Computed work function and surface energy of films with (110) faces

Listed are 14 films with (110) faces with their work function and surface energy, as calculated in PySCF with PBE.

```json
[
  {"crystal": "TaW(110)", "crystal structure": "CsCl type", "film": "6.9 Å", "work function (eV)": 4.9, "surface energy (J/m²)": 3.0},
  {"crystal": "AlRu(110)", "crystal structure": "CsCl type", "film": "6.4 Å", "work function (eV)": 4.8, "surface energy (J/m²)": 2.3},
  {"crystal": "TaNbRu2(110)", "crystal structure": "P4/mmm", "film": "8.7 Å", "work function (eV)": 4.8, "surface energy (J/m²)": 2.4},
  {"crystal": "NbAlRu2(110)", "crystal structure": "P4/mmm", "film": "8.8 Å", "work function (eV)": 4.7, "surface energy (J/m²)": 2.2},
  {"crystal": "Mo(110)", "crystal structure": "bcc", "film": "20.1 Å", "work function (eV)": 4.6, "surface energy (J/m²)": 2.9},
  {"crystal": "WMo3(110)", "crystal structure": "P4/mmm", "film": "4.5 Å", "work function (eV)": 4.6, "surface energy (J/m²)": 2.9},
  {"crystal": "WMoSi4(110)", "crystal structure": "P4/mmm", "film": "4.6 Å", "work function (eV)": 4.5, "surface energy (J/m²)": 2.2},
  {"crystal": "MoGe2(110)", "crystal structure": "I4/mmm", "film": "4.7 Å", "work function (eV)": 4.5, "surface energy (J/m²)": 1.6},
  {"crystal": "Sn(110)", "crystal structure": "I4_1/amd", "film": "12.6 Å", "work function (eV)": 4.5, "surface energy (J/m²)": 0.5},
  {"crystal": "PbSe(110)", "crystal structure": "rock salt", "film": "6.6 Å", "work function (eV)": 4.4, "surface energy (J/m²)": 0.5},
  {"crystal": "PbS(110)", "crystal structure": "rock salt", "film": "10.6 Å", "work function (eV)": 4.3, "surface energy (J/m²)": 0.5},
  {"crystal": "MoSiGe(110)", "crystal structure": "I4mm", "film": "11.6 Å", "work function (eV)": 4.3, "surface energy (J/m²)": 1.9},
  {"crystal": "Li3In(110)", "crystal structure": "Fm-3m", "film": "9.4 Å", "work function (eV)": 3.7, "surface energy (J/m²)": 0.7},
  {"crystal": "LaAs(110)", "crystal structure": "rock salt", "film": "19.7 Å", "work function (eV)": 3.3, "surface energy (J/m²)": 1.1}
]
```

In most pairs of crystals, the one with the larger work function also had the higher surface energy. The comparison of Sn(110) with MoSiGe(110) ran the other way. With 4.5 eV against 4.3 eV, Sn(110) had the larger work function, yet its surface energy of 0.5 J/m² was lower than the 1.9 J/m² of MoSiGe(110). Averaged over the 3 crystals that contain ruthenium, the work function was 4.8 eV. For the rest it was 4.3 eV. The largest work function was found for TaW(110), at 4.9 eV. The smallest work function was that of LaAs(110), at 3.3 eV.